Below are the formation energy and bulk modulus of 13 crystals that contain sulfur. All values come from PET-OMat-S calculations run in UPET.

```
crystal        structure  formation energy (eV/atom)  bulk modulus (GPa)
Sc3AlGa4S12           R3                       -1.04               70.28
Zn4TeSe2S           Ama2                       -0.65               53.73
MgZnCd2Te3S           P1                       -0.63               40.13
Zn3Cd3TeSe3S2       P31m                       -0.62               49.50
TiZnCu2Se2S2        Aem2                       -0.61               64.80
Ga2Se2S             Imm2                       -0.61               25.29
Cd8Te3Se4S           R3m                       -0.55               40.16
Cd2Hg2SeS3          Amm2                       -0.38               48.81
CdSnTeS              R3m                       -0.35               23.17
Sn4Se7S              R3m                       -0.35               32.28
Ag3BiS3              R3c                       -0.15               22.36
Ag2As2Se3S3           Cm                        0.01               16.94
KPtS6I             P-31c                        0.08               19.06
```

Broadly speaking, the crystals whose bulk modulus is higher are the ones whose formation energy is lower. For TiZnCu2Se2S2 against MgZnCd2Te3S it works the other way: the higher bulk modulus belongs to TiZnCu2Se2S2 (64.80 GPa against 40.13 GPa), but the formation energy of TiZnCu2Se2S2 is higher (-0.61 eV/atom against -0.63 eV/atom). Looking at the bulk modulus, Sc3AlGa4S12 comes out on top with 70.28 GPa, and Ag2As2Se3S3 comes last with 16.94 GPa.